The table lists the density of states near the Fermi level and formation energy of 11 crystals of space group R32, calculated with PBE in Quantum ESPRESSO 7.5. The mean atomic mass is not a calculated result but follows from the formula.

| crystal | mean atomic mass (u) | DOS within 0.2 eV of the Fermi level (states/eV per atom) | formation energy (eV/atom) |
|---|---|---|---|
| Zr3Mo3Bi2 | 122.44 | 0.63 | 0.059 |
| Ba3Al3SiGe2 | 74.03 | 0.56 | -0.454 |
| NaLiNb2Se6 | 68.96 | 0.21 | -0.705 |
| Mg5Pb | 54.79 | 0.44 | -0.022 |
| LaTi2BiO6 | 53.96 | 0.45 | -2.608 |
| Mg5Au | 53.08 | 0.31 | -0.201 |
| BaHfTi2O6 | 50.75 | 0.36 | -2.841 |
| SrHfTi2O6 | 45.78 | 0.39 | -2.911 |
| V3S2 | 43.39 | 1.22 | -0.497 |
| Li5Bi | 40.61 | 0.39 | -0.283 |
| LiCuRu2O6 | 36.86 | 0.73 | -1.011 |

The density of states near the Fermi level says little about the formation energy in this set of crystals. Of all entries, V3S2 has the highest density of states near the Fermi level (1.22 states/eV per atom) and NaLiNb2Se6 the lowest density of states near the Fermi level (0.21 states/eV per atom).